Below you find the surface energy and density of states near the Fermi level for 15 films that contain tantalum. The numbers are calculated values. We used LDA in Quantum ESPRESSO.

```
crystal	crystal structure	film	surface energy (J/m²)	DOS within 0.2 eV of the Fermi level (states/eV per atom)
TaRuO4(100)	Cmmm	12.8 Å	1.59	0.664
TaWN2(11-20)	P3m1	7.5 Å	1.71	0.474
TiTaSi4(100)	Pmma	7.1 Å	1.77	0.426
Ta5VC6(100)	C2/m	6.6 Å	1.83	0.437
TiTaAl4(100)	P2/m	12.1 Å	1.99	0.466
TiTaSi2Ge2(110)	F222	8.4 Å	2.45	0.622
TaC(110)	zinc blende	10.1 Å	2.64	0.431
TaNbC2(11-20)	P-6m2	9.2 Å	2.65	0.360
TiTaNbMo3(010)	Cmm2	4.5 Å	2.76	1.095
HfTaN2(11-20)	P-6m2	6.0 Å	2.92	0.431
TiTaW2(010)	Cmm2	4.5 Å	3.00	1.200
Ta2Ni(101)	I4/mcm	9.4 Å	3.16	1.055
TaV2W3(010)	Cmmm	6.7 Å	3.30	1.012
TaN(11-20)	WC type	5.8 Å	3.61	0.572
Ta2NbN3(010)	Ima2	13.4 Å	3.71	0.369
```

In this table, the density of states near the Fermi level and the surface energy show no clear relation. A similar density of states near the Fermi level does not mean a similar surface energy. TiTaSi4(100) and TaC(110) show this: 0.426 states/eV per atom and 0.431 states/eV per atom for the density of states near the Fermi level, but 1.77 J/m² and 2.64 J/m² for the surface energy. The 3 crystals that contain tungsten have a mean density of states near the Fermi level of 0.895 states/eV per atom. For the others the mean is 0.577 states/eV per atom.